**Crystals that contain ruthenium: mean nearest-neighbour distance and density of states near the Fermi level**

The following table collects the calculated mean nearest-neighbour distance and density of states near the Fermi level of 15 crystals that contain ruthenium. The calculations were carried out in VASP 6.6.1 at the PBEsol level. The mean atomic mass given in the table is not a result of the calculations but follows directly from the chemical formula.

| crystal | mean nearest-neighbour distance (Å) | DOS within 0.2 eV of the Fermi level (states/eV per atom) | mean atomic mass (u) |
|---|---|---|---|
| TaRu3 (P6_3/mmc) | 2.69 | 1.267 | 121 |
| Al2CuPtRu2 (P-4m2) | 2.47 | 1.145 | 86 |
| NiCuRu2 (R3m) | 2.53 | 1.127 | 81 |
| MnRu3 (P6_3/mmc) | 2.56 | 0.931 | 90 |
| AlRu (NiAs type) | 2.57 | 0.708 | 64 |
| Mn3PtRu2Sb3 (P3m1) | 2.59 | 0.678 | 103 |
| TaAlCoRu (Pmmm) | 2.60 | 0.630 | 92 |
| Ba2RuO4 (I4/mmm) | 2.19 | 0.560 | 63 |
| HfTiRu2N2 (Pm) | 2.06 | 0.539 | 76 |
| Al2CuRu (Cmme) | 2.53 | 0.481 | 55 |
| Li2RuSb2 (Cmcm) | 2.74 | 0.460 | 72 |
| SrCaRuSnO6 (P4mm) | 2.10 | 0.392 | 44 |
| SrRu2As2 (I4/mmm) | 2.59 | 0.342 | 88 |
| SrCaTaRuO6 (F-43m) | 2.13 | 0.340 | 51 |
| ZrRu2Sn (Heusler) | 2.77 | 0.111 | 103 |

The mean atomic mass and the mean nearest-neighbour distance tend to rise together across the table. An exception is MnRu3 compared with Li2RuSb2. Although MnRu3 has the higher mean atomic mass, 90 u against 72 u, its mean nearest-neighbour distance of 2.56 Å is smaller than the 2.74 Å of Li2RuSb2. The tendency is also violated by Al2CuPtRu2 relative to AlRu. With 86 u, the mean atomic mass of Al2CuPtRu2 is higher than the 64 u of AlRu, whereas the mean nearest-neighbour distance of Al2CuPtRu2 is smaller, at 2.47 Å against 2.57 Å. The largest mean nearest-neighbour distance in the table belongs to ZrRu2Sn, with 2.77 Å, and the smallest to HfTiRu2N2, with 2.06 Å.